For 14 crystals of space group Pmmm we calculated the volume per atom and density of states near the Fermi level with PBEsol, using VASP 6.6.1. The results are collected in the table below.

```
crystal,volume per atom (Å³),DOS within 0.2 eV of the Fermi level (states/eV per atom)
Mg3SnTe2Se2,24.8,0.069
InBi3N4,15.6,0.099
SrMgMn2O5,11.5,0.139
ZnInB4,10.0,0.152
Zn4Ag2AuPt,14.9,0.294
ZrTa3C4,11.3,0.319
ZrNb3C4,11.4,0.359
Al7Cu,15.5,0.393
Ga3Pb5,25.9,0.476
TiAl3,16.0,0.544
Ti2NbVN4,9.4,0.548
NbVSi2,14.2,0.636
FeNiPdRh,12.7,0.813
CoAgPtRu,14.0,1.475
```

The highest density of states near the Fermi level in the table belongs to CoAgPtRu, and the lowest density of states near the Fermi level belongs to Mg3SnTe2Se2. In this table, density of states near the Fermi level and volume per atom show no clear relation to each other.